**Table of substitution energy, distance to the site's neighbours, change in volume per atom and maximum gap near the Fermi level for bromine-doped crystals**

Listed are 15 bromine-doped crystals with their substitution energy, distance to the site's neighbours, change in volume per atom and maximum gap near the Fermi level, as calculated with PBEsol in VASP.

<table>
<tr><th>crystal</th><th>crystal structure</th><th>defect</th><th>substitution energy (eV)</th><th>mean distance to neighbours (Å)</th><th>change in volume (%)</th><th>max. gap near the Fermi level (eV)</th></tr>
<tr><td>KI</td><td>CsCl type</td><td>Br-doped, cell of 32 atoms</td><td>−0.4</td><td>3.584</td><td>−1.114</td><td>3.30</td></tr>
<tr><td>KNaI2</td><td>R-3m</td><td>Br-doped, cell of 28 atoms</td><td>−0.4</td><td>3.218</td><td>−1.415</td><td>3.67</td></tr>
<tr><td>CaCl2</td><td>Pnnm</td><td>Br-doped, cell of 24 atoms</td><td>0.4</td><td>2.842</td><td>1.130</td><td>5.08</td></tr>
<tr><td>Mg4Te2SeS</td><td>Amm2</td><td>Br-doped, cell of 32 atoms</td><td>1.4</td><td>2.836</td><td>2.713</td><td>1.63</td></tr>
<tr><td>Ag2S</td><td>Cmcm</td><td>Br-doped, −2.4% biaxial strain in the (001) plane, cell of 24 atoms</td><td>1.1</td><td>2.793</td><td>0.727</td><td>0.38</td></tr>
<tr><td>MgCd2SeS2</td><td>Cm</td><td>Br-doped, −2.4% biaxial strain in the (11-20) plane, cell of 24 atoms</td><td>1.0</td><td>2.762</td><td>2.519</td><td>0.82</td></tr>
<tr><td>LiGaS2</td><td>P-3m1</td><td>Br-doped, cell of 36 atoms</td><td>0.2</td><td>2.732</td><td>1.916</td><td>1.40</td></tr>
<tr><td>ZnSe2</td><td>Pa-3</td><td>Br-doped, cell of 24 atoms</td><td>0.2</td><td>2.719</td><td>0.865</td><td>0.43</td></tr>
<tr><td>AgI</td><td>wurtzite</td><td>Br-doped, cell of 36 atoms</td><td>0.0</td><td>2.702</td><td>−0.762</td><td>1.20</td></tr>
<tr><td>Zn2SeS</td><td>Pmn2_1</td><td>Br-doped, cell of 32 atoms</td><td>1.8</td><td>2.655</td><td>3.436</td><td>1.38</td></tr>
<tr><td>ZnS</td><td>P6_3mc</td><td>Br-doped, cell of 48 atoms</td><td>2.0</td><td>2.624</td><td>2.326</td><td>1.76</td></tr>
<tr><td>NaLaZr2O6</td><td>Imm2</td><td>Br-doped, cell of 30 atoms</td><td>4.7</td><td>2.603</td><td>3.384</td><td>3.49</td></tr>
<tr><td>SiO2</td><td>P6_322</td><td>Br-doped, cell of 36 atoms</td><td>5.5</td><td>2.447</td><td>1.754</td><td>3.30</td></tr>
<tr><td>VZn2AsO7</td><td>Cm</td><td>Br-doped, cell of 33 atoms</td><td>3.0</td><td>2.381</td><td>4.417</td><td>1.91</td></tr>
<tr><td>Li3PO4</td><td>Pmn2_1</td><td>Br-doped, cell of 32 atoms</td><td>6.2</td><td>2.272</td><td>7.776</td><td>2.75</td></tr>
</table>

Of the crystals listed, Br-doped Li3PO4 has the largest change in volume per atom (7.776 %) and Br-doped KNaI2 the smallest change in volume per atom (−1.415 %). Crystals with a larger change in volume per atom generally have a higher substitution energy. Although the change in volume per atom of Br-doped Mg4Te2SeS is larger than that of Br-doped SiO2 (2.713 % against 1.754 %), its substitution energy is lower (1.4 eV against 5.5 eV). The comparison of Br-doped LiGaS2 with Br-doped Ag2S also runs counter to the tendency. The change in volume per atom of Br-doped LiGaS2 is larger (1.916 % against 0.727 %), while its substitution energy (0.2 eV) is lower than that of Br-doped Ag2S (1.1 eV). The change in volume per atom of Br-doped Zn2SeS (3.436 %) is close to that of Br-doped NaLaZr2O6 (3.384 %), while the substitution energy is 1.8 eV and 4.7 eV respectively. The mean change in volume per atom is −1.097 % for the 3 crystals that contain iodine and 2.747 % for the remainder. Each defect is neutral, and its energy assumes that atoms are exchanged with the pure elements.